**Crystals that contain tungsten: elastic constant C44 and density of states near the Fermi level**

The table contains 11 crystals that contain tungsten together with their elastic constant C44 and density of states near the Fermi level, which were calculated with r2SCAN in the unnamed code.

| crystal | C44 (GPa) | DOS within 0.2 eV of the Fermi level (states/eV per atom) |
|---|---|---|
| WMoSi2Ge2 (P4mm) | 190 | 0.097 |
| VW2N3 (P-6m2) | 170 | 0.475 |
| Ni4W (I4/m) | 158 | 0.873 |
| Nb2W2C3 (I4/mmm) | 135 | 0.479 |
| TaAlWMo (F-43m) | 111 | 1.010 |
| NbW3 (P4/mmm) | 110 | 0.355 |
| TaW3 (P4_2/mmc) | 74 | 0.624 |
| TiTaRuW (F-43m) | 66 | 0.532 |
| Ti3W5 (R32) | 65 | 1.002 |
| Au7W (Im-3m) | 39 | 1.140 |
| Cs2WCl6 (Fm-3m) | 8 | 1.409 |

I found that a higher density of states near the Fermi level usually went together with a lower elastic constant C44. This did not hold for Ni4W and NbW3. The density of states near the Fermi level of Ni4W was higher, 0.873 states/eV per atom against 0.355 states/eV per atom, yet its elastic constant C44 was higher, 158 GPa against 110 GPa. WMoSi2Ge2 had the highest elastic constant C44 of all the crystals, 190 GPa, whereas the elastic constant C44 of Cs2WCl6 was the lowest, 8 GPa.